### Point defects in crystals that contain bismuth: maximum gap near the Fermi level and maximum atomic spin moment

This table gives maximum gap near the Fermi level and maximum atomic spin moment for 11 point defects in crystals that contain bismuth, all values calculated with HSE06@PBE in GPAW 26.7.0. Structural relaxation preceded the calculations and was done with PBE.

```
crystal,crystal structure,defect,max. gap near the Fermi level (eV),max. spin moment of an atom (μB)
Li2BiAsO6,R3,"Bi interstitial, cell of 41 atoms",2.12,0.15
Bi2Sb2Te2SeS3,–,"25% Si, sheet",0.51,0.16
AlBi3O6,R3,"Ge-doped, cell of 30 atoms",2.17,0.19
BiSbO4,C2/c,25% Pb,2.35,0.19
LiBiF6,R-3,"Li interstitial, cell of 33 atoms",5.50,0.20
Al3BiO6,R3,"Sn-doped, cell of 40 atoms",1.71,0.26
Li2NbBiO6,R-3,16.7% P,1.58,0.28
TlBiF4,P2_1,"F vacancy (site 2 of 4), cell of 23 atoms",2.11,0.30
NaBiF4,R-3m,"O-doped, cell of 24 atoms",2.98,0.34
LiBiO3,R-3c,16.7% N,1.56,0.34
NbBiO4,P2/c,"Mo-doped, cell of 24 atoms",1.33,0.73
```

The maximum gap near the Fermi level of these crystals shows no clear dependence on their maximum atomic spin moment. Averaged over the 3 crystals that contain fluorine, the maximum gap near the Fermi level is 3.53 eV, compared with 1.67 eV for the rest. The largest maximum gap near the Fermi level, 5.50 eV, belongs to the Li interstitial in LiBiF6, the smallest, 0.51 eV, to Bi2Sb2Te2SeS3 with 25% Si.